**The work function, density of states near the Fermi level and maximum atomic spin moment of films with (110) faces**

The values in the table below are the work function, density of states near the Fermi level and maximum atomic spin moment of 9 films with (110) faces, calculated with LDA using VASP 6.6.1. I should add that the structures used here had already been relaxed with PBEsol.

\begin{tabular}{lrrrrr}
\hline
crystal & crystal structure & film & work function (eV) & DOS within 0.2 eV of the Fermi level (states/eV per atom) & max. spin moment of an atom (μB) \\
\hline
TiCrN2(110) & P4/mmm & 8.3 Å & 3.712 & 0.72 & 2.3 \\
Fe2CoNi(110) & P4/mmm & 8.1 Å & 5.090 & 0.96 & 2.8 \\
MnAl2Fe(110) & P4/mmm & 8.1 Å & 4.813 & 1.00 & 2.6 \\
TaMn2Al(110) & Heusler & 8.4 Å & 4.897 & 1.07 & 2.0 \\
FeRh(110) & CsCl type & 6.3 Å & 5.250 & 1.14 & 3.1 \\
FeNi2Pt(110) & Pmmm & 4.2 Å & 5.476 & 1.19 & 2.9 \\
AlFe(110) & CsCl type & 6.2 Å & 5.015 & 1.30 & 1.5 \\
CoNi(110) & P4/mmm & 5.1 Å & 5.168 & 1.68 & 1.8 \\
NiCu(110) & P4/mmm & 3.5 Å & 5.261 & 1.85 & 0.4 \\
\hline
\end{tabular}

The work function follows the density of states near the Fermi level fairly well, in the sense that crystals whose density of states near the Fermi level is higher mostly have a larger work function too. An example that does not follow the pattern is TaMn2Al(110), whose density of states near the Fermi level of 1.07 states/eV per atom exceeds the 0.96 states/eV per atom of Fe2CoNi(110), while the work function of TaMn2Al(110) (4.897 eV) is smaller than that of Fe2CoNi(110) (5.090 eV).